### Formation energy, lattice parameter a and Fermi velocity of crystals of the CsCl type that contain gallium

This table gives formation energy, lattice parameter a and Fermi velocity for 7 crystals of the CsCl type that contain gallium. The values are not measured. They were calculated with PBEsol, using VASP. Unlike the other columns, the mean atomic mass is fixed by the formula and needs no calculation.

| crystal | formation energy (eV/atom) | mean atomic mass (u) | a (Å) | mean Fermi velocity (×10⁵ m/s) |
|---|---|---|---|---|
| GaFe | -0.14 | 63 | 2.85 | 2.802 |
| GaCu | 0.00 | 67 | 3.00 | 10.485 |
| GaRh | -0.70 | 86 | 3.00 | 4.707 |
| GaAg | 0.04 | 89 | 3.24 | 11.567 |
| GaIn | 0.05 | 92 | 3.53 | 14.347 |
| GdGa | -0.62 | 113 | 3.55 | 4.124 |
| GaBi | 0.10 | 139 | 3.66 | 12.125 |

Among these crystals, the formation energy ranges from -0.70 eV/atom for GaRh to 0.10 eV/atom for GaBi. Crystals with a higher formation energy mostly have a higher Fermi velocity as well. This is a tendency, not a strict rule. The tendency does not hold for GaFe and GaRh. For GaFe, the formation energy is -0.14 eV/atom and the Fermi velocity is 2.802 ×10⁵ m/s. For GaRh, they are -0.70 eV/atom and 4.707 ×10⁵ m/s. So GaFe has the higher formation energy but the lower Fermi velocity.